## On the density, density of states near the Fermi level and net spin moment per atom of crystals of space group P4/mmm that contain oxygen

The table below lists the density, density of states near the Fermi level and net spin moment per atom of 8 crystals of space group P4/mmm that contain oxygen, all calculated at the PBE level with GPAW 26.7.0.

| crystal | density (g/cm³) | DOS within 0.2 eV of the Fermi level (states/eV per atom) | net moment per atom (μB) |
|---|---|---|---|
| FePbCO2 | 8.462 | 0.4 | 0.3 |
| Ba2TaFeO6 | 7.271 | 0.2 | 0.4 |
| Ba2NbRuO6 | 6.879 | 0.3 | 0.1 |
| KLaRu2O6 | 6.399 | 0.7 | 0.1 |
| Ba2NbCoO6 | 6.366 | 0.3 | 0.3 |
| La2ScFeO6 | 6.313 | 0.4 | 0.2 |
| SrFeCO2 | 5.171 | 0.3 | 0.3 |
| CaFeCO2 | 4.087 | 0.3 | 0.3 |

The density of states near the Fermi level does not appear to follow the density in any consistent way here. With densities of 6.399 g/cm³ and 6.366 g/cm³, KLaRu2O6 and Ba2NbCoO6 are hardly distinguishable in this respect, yet the density of states near the Fermi level is 0.7 states/eV per atom for the one and 0.3 states/eV per atom for the other.